Table entries give the mean nearest-neighbour distance and density for 12 crystals of space group P6/mmm. These values come from PET-OMAD-S calculations carried out in UPET 0.3.1. The mean atomic mass requires no calculation of the crystal. It is fixed by the composition.

| crystal | mean nearest-neighbour distance (Å) | density (g/cm³) | mean atomic mass (u) |
|---|---|---|---|
| Ta | 2.69 | 16.7 | 180.9 |
| CaPt5 | 2.73 | 15.8 | 169.2 |
| LaRe3Si2 | 2.64 | 12.3 | 125.6 |
| SrPd5 | 2.74 | 9.5 | 103.3 |
| YZn4Au | 2.64 | 9.0 | 91.2 |
| MoB2 | 1.96 | 7.5 | 39.2 |
| NaW3O9 | 1.97 | 6.6 | 55.3 |
| YB2 | 2.16 | 5.2 | 36.8 |
| AuC6 | 1.66 | 5.1 | 38.4 |
| Mg2InB6 | 2.04 | 4.2 | 25.4 |
| CuC6 | 1.55 | 3.8 | 19.4 |
| AgC6 | 1.67 | 3.3 | 25.7 |

The table shows a tendency for the density to grow as the mean atomic mass grows. The tendency does not hold for NaW3O9 and MoB2. Of the two, NaW3O9 has the higher mean atomic mass, at 55.3 u compared with 39.2 u. Its density, however, is lower: 6.6 g/cm³ compared with 7.5 g/cm³. Heavier atoms do not make NaW3O9 denser than MoB2. The atoms of NaW3O9 occupy more room, 13.91 Å³ per atom compared with 8.63 Å³. Because density is mean atomic mass over volume per atom, the larger volume leads to the lower density.